**Distance to the site's neighbours, density of states near the Fermi level and change in volume per atom for a set of point defects in crystals that contain tin**

Below you will find 9 point defects in crystals that contain tin with their distance to the site's neighbours, density of states near the Fermi level and change in volume per atom, all of them computed with PBEsol in VASP 6.6.1.

| crystal | crystal structure | defect | mean distance to neighbours (Å) | DOS within 0.4 eV of the Fermi level (states/eV per atom) | change in volume (%) |
|---|---|---|---|---|---|
| Mg2Sn | antifluorite | Bi-doped, cell of 24 atoms | 3.03 | 0.150 | 1.2 |
| Ti2HgSn | Pmmm | 12.5% Bi | 3.00 | 0.831 | 0.9 |
| In2Ag9Sn | P-3m1 | 16.7% Hg | 2.94 | 0.291 | −0.2 |
| Nb3Sn | Pm-3n | 12.5% Zn | 2.87 | 1.177 | −1.0 |
| CoNiSn4 | P4/mmm | Ag-doped, cell of 24 atoms | 2.80 | 0.450 | 3.1 |
| Cu3AuSn4 | Cmce | 12.5% In | 2.74 | 0.301 | −0.7 |
| Si5Ge2SnC4 | P3m1 | Bi-doped, cell of 36 atoms | 2.49 | 0.154 | 3.8 |
| CuSnPF | P4/mmm | 25% Ag | 2.37 | 0.162 | 1.6 |
| Ba2RuSnO6 | P4/mmm | Sb-doped, cell of 40 atoms | 1.99 | 0.374 | 0.2 |

The smallest distance to the site's neighbours belongs to Sb-doped Ba2RuSnO6, at 1.99 Å. The largest belongs to Bi-doped Mg2Sn, at 3.03 Å. I don't see a clear connection between the change in volume per atom and the distance to the site's neighbours in these results.